**Computed values of maximum atomic spin moment and density of states near the Fermi level for point defects in crystals that contain iron**

Calculations with r2SCAN in VASP yield the maximum atomic spin moment and density of states near the Fermi level of 17 point defects in crystals that contain iron, which the table collects. The crystal structures had been relaxed beforehand with PBEsol.

```json
[
  {"crystal": "Fe", "crystal structure": "fcc", "defect": "far pair of Ir dopants, cell of 27 atoms", "max. spin moment of an atom (μB)": 2.701, "DOS within 0.4 eV of the Fermi level (states/eV per atom)": 0.909},
  {"crystal": "TaFe2", "crystal structure": "cubic Laves", "defect": "V-doped, cell of 24 atoms", "max. spin moment of an atom (μB)": 2.098, "DOS within 0.4 eV of the Fermi level (states/eV per atom)": 0.872},
  {"crystal": "ZrFe4P2", "crystal structure": "P4_2/mnm", "defect": "As-doped, cell of 28 atoms", "max. spin moment of an atom (μB)": 2.037, "DOS within 0.4 eV of the Fermi level (states/eV per atom)": 0.684},
  {"crystal": "FePd3", "crystal structure": "Cu3Au type", "defect": "Au-doped, cell of 32 atoms", "max. spin moment of an atom (μB)": 3.499, "DOS within 0.4 eV of the Fermi level (states/eV per atom)": 0.752},
  {"crystal": "AlFe2B2", "crystal structure": "Cmmm", "defect": "25% C", "max. spin moment of an atom (μB)": 1.602, "DOS within 0.4 eV of the Fermi level (states/eV per atom)": 0.271},
  {"crystal": "Fe3Ge", "crystal structure": "P6_3/mmc", "defect": "Ni-doped, cell of 24 atoms", "max. spin moment of an atom (μB)": 2.537, "DOS within 0.4 eV of the Fermi level (states/eV per atom)": 0.552},
  {"crystal": "FeNi3", "crystal structure": "Cu3Au type", "defect": "25% Ti", "max. spin moment of an atom (μB)": 3.212, "DOS within 0.4 eV of the Fermi level (states/eV per atom)": 0.580},
  {"crystal": "Fe6PdPt", "crystal structure": "P4/mmm", "defect": "16.7% Ru", "max. spin moment of an atom (μB)": 2.981, "DOS within 0.4 eV of the Fermi level (states/eV per atom)": 0.960},
  {"crystal": "Fe11Si5", "crystal structure": "Pm-3m", "defect": "Mn-doped, cell of 32 atoms", "max. spin moment of an atom (μB)": 2.777, "DOS within 0.4 eV of the Fermi level (states/eV per atom)": 0.678},
  {"crystal": "SrFeO2", "crystal structure": "P4/mmm", "defect": "Ga-doped, cell of 32 atoms", "max. spin moment of an atom (μB)": 3.360, "DOS within 0.4 eV of the Fermi level (states/eV per atom)": 0.298},
  {"crystal": "AlGaFe3", "crystal structure": "R-3m", "defect": "16.7% Cd", "max. spin moment of an atom (μB)": 2.325, "DOS within 0.4 eV of the Fermi level (states/eV per atom)": 0.583},
  {"crystal": "Fe6Ge2B", "crystal structure": "P-62m", "defect": "Fe-on-Ge antisite, cell of 27 atoms", "max. spin moment of an atom (μB)": 2.816, "DOS within 0.4 eV of the Fermi level (states/eV per atom)": 0.502},
  {"crystal": "BaYFeCuO5", "crystal structure": "P4mm", "defect": "20% N", "max. spin moment of an atom (μB)": 3.076, "DOS within 0.4 eV of the Fermi level (states/eV per atom)": 0.191},
  {"crystal": "ScFe2", "crystal structure": "P6_3/mmc", "defect": "12.5% Mn", "max. spin moment of an atom (μB)": 2.169, "DOS within 0.4 eV of the Fermi level (states/eV per atom)": 0.741},
  {"crystal": "FeNiPt", "crystal structure": "P3m1", "defect": "25% Ga", "max. spin moment of an atom (μB)": 3.068, "DOS within 0.4 eV of the Fermi level (states/eV per atom)": 0.734},
  {"crystal": "Ba2NbFeO6", "crystal structure": "P4/mmm", "defect": "16.7% N", "max. spin moment of an atom (μB)": 3.574, "DOS within 0.4 eV of the Fermi level (states/eV per atom)": 0.218},
  {"crystal": "Fe7CoNi6", "crystal structure": "P4/mmm", "defect": "16.7% Cu", "max. spin moment of an atom (μB)": 2.886, "DOS within 0.4 eV of the Fermi level (states/eV per atom)": 0.628}
]
```

Between maximum atomic spin moment and density of states near the Fermi level, the values in the table reveal no clear connection. Of the crystals in the table, Fe6PdPt with 16.7% Ru has the highest density of states near the Fermi level, 0.960 states/eV per atom, and BaYFeCuO5 with 20% N the lowest density of states near the Fermi level, 0.191 states/eV per atom. A nearly equal maximum atomic spin moment, 3.076 μB for BaYFeCuO5 with 20% N and 3.068 μB for FeNiPt with 25% Ga, does not mean a similar density of states near the Fermi level. The values are 0.191 states/eV per atom and 0.734 states/eV per atom. Averaged over the 3 crystals that contain oxygen, the density of states near the Fermi level is 0.236 states/eV per atom. Over the remaining crystals it is 0.675 states/eV per atom.